For 11 crystals that contain cobalt, the table gives maximum atomic spin moment and volume per atom. The values come from PBE+U calculations that I run in VASP. Unlike the other columns, the mean atomic mass follows directly from the formula. Calculations of this kind cannot show that all of these crystals can be made. Some of them exist only on paper.

```
crystal      structure  max. spin moment of an atom (μB)  mean atomic mass (u)  volume per atom (Å³)
CaCoSi2O6         C2/c                              2.76                  25.1                 11.47
LiMnCoO4          Imma                              3.16                  26.4                  9.62
Ba2CoB6O12         R-3                              2.77                  28.1                 11.90
Co3Ni9O16        P-4m2                              3.06                  34.3                 10.08
Li2Co3WO8           Cc                              3.01                  35.9                 10.58
MnCoAgO4          Pnma                              2.70                  40.8                 12.01
CoTeO4          P2_1/c                              2.72                  41.8                 11.59
Y3CoO6          Cmc2_1                              2.98                  42.2                 13.48
NaCoAgO2          C2/m                              2.60                  44.4                 14.16
Sr5CoSn3O12         Cm                              2.56                  49.8                 14.79
RbTa3Co2O10     P4/mmm                              2.74                  56.6                 14.65
```

The volume per atom and the maximum atomic spin moment mostly run against each other. A larger volume per atom usually comes with a smaller maximum atomic spin moment. Against this tendency, Y3CoO6 has a larger volume per atom than CoTeO4 (13.48 Å³ against 11.59 Å³) and yet a larger maximum atomic spin moment (2.98 μB against 2.72 μB). The maximum atomic spin moment is largest for LiMnCoO4, at 3.16 μB, and smallest for Sr5CoSn3O12, at 2.56 μB.